Calculated transverse speed of sound, Poisson's ratio and volume per atom for crystals of two elements

Calculations with PET-OMat-S in UPET gave the transverse speed of sound, Poisson's ratio and volume per atom of 9 crystals of two elements, which are collected in the table.

\begin{tabular}{lrrr}
\hline
crystal & transverse speed of sound (km/s) & Poisson's ratio & volume per atom (Å³) \\
\hline
NiCu6 (C2/m) & 2.492 & 0.3368 & 11.6 \\
CoPt (NiAs type) & 2.482 & 0.2943 & 13.6 \\
MnAu (CsCl type) & 1.480 & 0.3783 & 16.6 \\
TaW3 (Cmmm) & 2.435 & 0.3209 & 16.6 \\
Ti3Ag (Cu3Au type) & 2.047 & 0.3807 & 17.2 \\
CaGe2 (I4/mmm) & 1.563 & 0.3983 & 22.6 \\
YAu (CsCl type) & 1.614 & 0.3538 & 23.4 \\
YMg (CsCl type) & 2.528 & 0.2678 & 27.4 \\
ZnTe (zinc blende) & 1.855 & 0.3024 & 29.5 \\
\hline
\end{tabular}

The highest Poisson's ratio in the table is that of CaGe2, at 0.3983, and the lowest is that of YMg, at 0.2678. The data indicate that a lower transverse speed of sound is usually found alongside a higher Poisson's ratio. Compared with ZnTe, NiCu6 has a higher Poisson's ratio, 0.3368 against 0.3024. Its transverse speed of sound, however, is higher: 2.492 km/s against 1.855 km/s. A further exception concerns Ti3Ag and YAu. Ti3Ag has the higher Poisson's ratio of the two (0.3807 against 0.3538), yet its transverse speed of sound is higher than that of YAu (2.047 km/s against 1.614 km/s). A nearly equal Poisson's ratio (0.3783 for MnAu, 0.3807 for Ti3Ag) does not bring an equal transverse speed of sound here: the values are 1.480 km/s and 2.047 km/s.